## Scandium-doped crystals: maximum gap near the Fermi level, distance to the site's neighbours and change in volume per atom

For 10 scandium-doped crystals, maximum gap near the Fermi level, distance to the site's neighbours and change in volume per atom were calculated with PBEsol using the unnamed plane-wave code. The results are given below.

| crystal | crystal structure | defect | max. gap near the Fermi level (eV) | mean distance to neighbours (Å) | change in volume (%) |
|---|---|---|---|---|---|
| LiNbO3 | R3c | Sc-doped, cell of 40 atoms | 3.050 | 2.1204 | 2.031 |
| GaP | zinc blende | Sc-doped, cell of 32 atoms | 1.369 | 2.5076 | 1.722 |
| GaSb | zinc blende | Sc-doped, cell of 32 atoms | 0.244 | 2.7943 | 1.423 |
| CdS | zinc blende | Sc-doped, cell of 32 atoms | 1.195 | 2.4530 | 0.883 |
| Zn3Al2Se6 | R3 | Sc-doped, cell of 44 atoms | 1.752 | 2.6392 | 0.483 |
| ZrHf3O8 | Pmm2 | Sc-doped, cell of 24 atoms | 4.375 | 2.0859 | -0.132 |
| CaHgSO | P6_3mc | Sc-doped, +1.6% biaxial strain in the (0001) plane, cell of 32 atoms | 0.685 | 2.0321 | -0.302 |
| Ti3PbO8 | Cmmm | Sc-doped, cell of 48 atoms | 1.034 | 2.0903 | -0.890 |
| SrTiO3 | cubic perovskite | Sc-doped, cell of 40 atoms | 1.996 | 2.6547 | -0.997 |
| YTaO4 | P2/c | Sc-doped, cell of 24 atoms | 4.006 | 2.3096 | -1.430 |

Sorting the entries by change in volume per atom does not produce any clear trend in distance to the site's neighbours. The 6 crystals that contain oxygen have a mean distance to the site's neighbours of 2.2155 Å. For the others the mean is 2.5985 Å. The largest distance to the site's neighbours in the table belongs to Sc-doped GaSb (2.7943 Å), the smallest to Sc-doped CaHgSO (2.0321 Å).